### Table of maximum shift of a host atom and defect formation energy: point defects in crystals that contain zirconium

This memo covers 11 point defects in crystals that contain zirconium. Their maximum shift of a host atom and defect formation energy were calculated with SevenNet using SevenNet-0, and the results are tabulated below.

| crystal | crystal structure | defect | max. shift of a host atom (Å) | defect formation energy (eV) |
|---|---|---|---|---|
| ZrC | rock salt | Zr interstitial, cell of 33 atoms | 0.44 | 9.6 |
| Zr3HfO8 | Amm2 | O vacancy (site 4 of 6), cell of 23 atoms | 0.16 | 6.1 |
| Zr2HfTiO8 | Cm | O vacancy (site 7 of 8), cell of 35 atoms | 0.17 | 5.4 |
| BaZr2PbO6 | Amm2 | Pb interstitial, cell of 31 atoms | 1.09 | 4.4 |
| Zr2Fe | I4/mcm | Zr interstitial, cell of 25 atoms | 0.52 | 3.6 |
| Zr3TiO8 | I-42m | Ti-on-Zr antisite (8-fold site), cell of 24 atoms | 0.10 | 2.0 |
| ZrN | NiAs type | H interstitial, cell of 37 atoms | 0.12 | 0.6 |
| ZrV2 | cubic Laves | V-on-Zr antisite, cell of 24 atoms | 0.13 | 0.6 |
| ZrS2 | P2_1/c | Cu interstitial, cell of 25 atoms | 0.11 | -0.2 |
| Zr2Ti2Si3Ge | Pm | O interstitial, cell of 33 atoms | 0.33 | -2.0 |
| ZrHfH4 | Imma | O interstitial, cell of 25 atoms | 2.45 | -3.0 |

At the top of the range for maximum shift of a host atom is the O interstitial in ZrHfH4, with 2.45 Å. At the bottom is the Ti-on-Zr antisite in Zr3TiO8, with 0.10 Å. For this set of crystals, knowing the defect formation energy gives little guide to the maximum shift of a host atom.